Young's modulus, phonon-limited hole mobility at 300 K and basal-plane phonon-limited electron mobility at 300 K of crystals of space group I-4m2 that contain nitrogen

For 8 crystals of space group I-4m2 that contain nitrogen I give here the Young's modulus, phonon-limited hole mobility at 300 K and basal-plane phonon-limited electron mobility at 300 K. The values come from my own calculations with PBEsol, run in Quantum ESPRESSO 7.5. Mobilities combine HSE06 bands (VASP) with GGA electron–phonon couplings (Quantum ESPRESSO). Of the quantities listed, only the mean atomic mass is not a calculated value, because it is given by the formula.

| crystal | mean atomic mass (u) | Young's modulus (GPa) | hole mobility at 300 K (cm²/(V s)) | basal-plane phonon-limited electron mobility at 300 K (cm²/(V s)) |
|---|---|---|---|---|
| Al2GaN3 | 28 | 285.96 | 43.2 | 474 |
| Sc2InN3 | 41 | 122.86 | 62.0 | 577 |
| AlIn2N3 | 50 | 178.56 | 74.3 | 1502 |
| AlB2N3 | 15 | 534.51 | 80.5 | 493 |
| ScGa2N3 | 38 | 168.61 | 95.8 | 1085 |
| InB2PN2 | 33 | 293.07 | 147.3 | 279 |
| AlB2PN2 | 18 | 396.40 | 178.9 | 688 |
| GaB2PN2 | 25 | 391.47 | 223.9 | 344 |

The Young's modulus ranges from 122.86 GPa for Sc2InN3 to 534.51 GPa for AlB2N3. A higher mean atomic mass mostly goes with a lower Young's modulus in this table.

Compare AlIn2N3 and Sc2InN3. Although the mean atomic mass of AlIn2N3 (50 u) is higher than that of Sc2InN3 (41 u), the Young's modulus of AlIn2N3 (178.56 GPa) is higher than that of Sc2InN3 (122.86 GPa). In the series AlB2PN2 396.40 GPa, GaB2PN2 391.47 GPa, InB2PN2 293.07 GPa a single element is replaced by the next one down its group each time, and each replacement lowers the Young's modulus. Among the crystals that contain boron, 4 in all, the Young's modulus averages 403.86 GPa. The remaining crystals average 189.00 GPa.